Elemental crystals: estimated Vickers hardness and Debye temperature

Calculations with r2SCAN, run in VASP, provide the estimated Vickers hardness and Debye temperature of the 16 elemental crystals in the table below.

| crystal | estimated Vickers hardness (GPa) | elastic Debye temperature (K) |
|---|---|---|
| Sn (Cmcm) | 3 | 194.93 |
| Sn (diamond) | 4 | 214.72 |
| Sn (P6_3/mmc) | 4 | 215.30 |
| Ge (P4_2/mnm) | 6 | 319.45 |
| Ge (P4_32_12) | 8 | 367.43 |
| Ge (P6_3/mmc) | 8 | 374.59 |
| Si (Cmcm) | 8 | 586.90 |
| Si (P6_3/mmc) | 10 | 657.66 |
| Si (diamond) | 10 | 662.01 |
| Si (R-3) | 11 | 665.63 |
| Si (Ia-3) | 12 | 685.99 |
| C (R-3) | 75 | 2159.30 |
| C (P4_32_12) | 77 | 2185.32 |
| C (Ia-3) | 81 | 2234.25 |
| C (diamond) | 83 | 2272.27 |
| C (P6_3/mmc) | 83 | 2278.82 |

The 5 crystals that contain carbon have a mean estimated Vickers hardness of 80 GPa, the others a mean of 8 GPa. The estimated Vickers hardness and the Debye temperature tend to rise together: a higher estimated Vickers hardness usually comes with a higher Debye temperature.